For each of 9 crystals of three elements, the Debye temperature, bulk modulus and shear modulus were calculated with PBE, using VASP 6.6.1, and are entered in the table.

| crystal | structure | elastic Debye temperature (K) | bulk modulus (GPa) | shear modulus (GPa) |
|---|---|---|---|---|
| AlGaO3 | R32 | 732 | 214.37 | 110.92 |
| Al3CoRh2 | P-3m1 | 522 | 189.57 | 100.89 |
| VMoH | Cm | 504 | 217.24 | 85.08 |
| Ga2InN3 | Imm2 | 507 | 151.27 | 81.37 |
| LiInO2 | P-6m2 | 431 | 114.42 | 45.73 |
| CaMg2As2 | P-3m1 | 375 | 50.20 | 35.88 |
| La3AlC | Pm-3m | 277 | 56.22 | 34.91 |
| LiIn2Pt | Heusler | 221 | 82.90 | 29.80 |
| LiAgH2 | Pmn2_1 | 333 | 44.48 | 22.23 |

The highest bulk modulus in the table is that of VMoH (217.24 GPa), the lowest that of LiAgH2 (44.48 GPa). The shear modulus broadly follows the bulk modulus: a higher bulk modulus usually comes with a higher shear modulus. The trend fails for LiIn2Pt and CaMg2As2. Although the bulk modulus of LiIn2Pt is higher (82.90 GPa, against 50.20 GPa), its shear modulus is lower, at 29.80 GPa against 35.88 GPa. Split by whether they contain lithium: 3 crystals do, with a mean bulk modulus of 80.60 GPa, and the rest average 146.48 GPa.